Comparing density, band gap and mean nearest-neighbour distance across crystals of space group Ima2

For 18 crystals of space group Ima2, we worked out the density, band gap and mean nearest-neighbour distance. The method was PBE, and the program was VASP. The table shows the values.

| crystal | density (g/cm³) | band gap (eV) | mean nearest-neighbour distance (Å) |
|---|---|---|---|
| SiO2 | 1.799 | 5.6 | 1.62 |
| Na3LiBrCl3 | 1.869 | 4.3 | 2.55 |
| Mg2SeS | 2.660 | 2.7 | 2.50 |
| GaAlN2 | 4.623 | 2.6 | 1.92 |
| GaAlP2 | 3.157 | 1.6 | 2.38 |
| Al2GaInAsP3 | 3.699 | 1.2 | 2.43 |
| BaNa2Si4 | 2.646 | 1.0 | 2.71 |
| Ca2In2O5 | 4.901 | 1.0 | 2.15 |
| Ba2ZnBiAs | 5.943 | 0.4 | 2.97 |
| B2PN | 3.120 | 0.3 | 1.70 |
| Al2SbP | 3.400 | 0.3 | 2.47 |
| GaAlSb2 | 4.688 | 0.2 | 2.69 |
| GaInN2 | 6.363 | 0.2 | 2.02 |
| MgSnN2 | 4.088 | 0.0 | 2.03 |
| CaZnCd | 4.997 | 0.0 | 2.87 |
| KAu4GeSn | 10.211 | 0.0 | 2.82 |
| HgSnTeSe | 7.306 | 0.0 | 2.87 |
| CoNiB | 8.187 | 0.0 | 2.12 |

In the table, the density ranges from 1.799 g/cm³ for SiO2 to 10.211 g/cm³ for KAu4GeSn. So KAu4GeSn has the highest density and SiO2 the lowest density. Crystals with a higher density mostly have a smaller band gap. This is a trend, not a strict rule. Compare GaAlN2 with B2PN. The density is higher for GaAlN2 (4.623 g/cm³) than for B2PN (3.120 g/cm³). But the band gap of GaAlN2 (2.6 eV) is larger than that of B2PN (0.3 eV). Ba2ZnBiAs and MgSnN2 do not follow the trend either. The band gap of Ba2ZnBiAs (0.4 eV) is larger than the band gap of MgSnN2 (0.0 eV). This is even though the density of Ba2ZnBiAs (5.943 g/cm³) is higher than that of MgSnN2 (4.088 g/cm³). The density of GaAlN2 (4.623 g/cm³) is close to that of GaAlSb2 (4.688 g/cm³). The band gap is not close, though. It is 2.6 eV for GaAlN2 and 0.2 eV for GaAlSb2.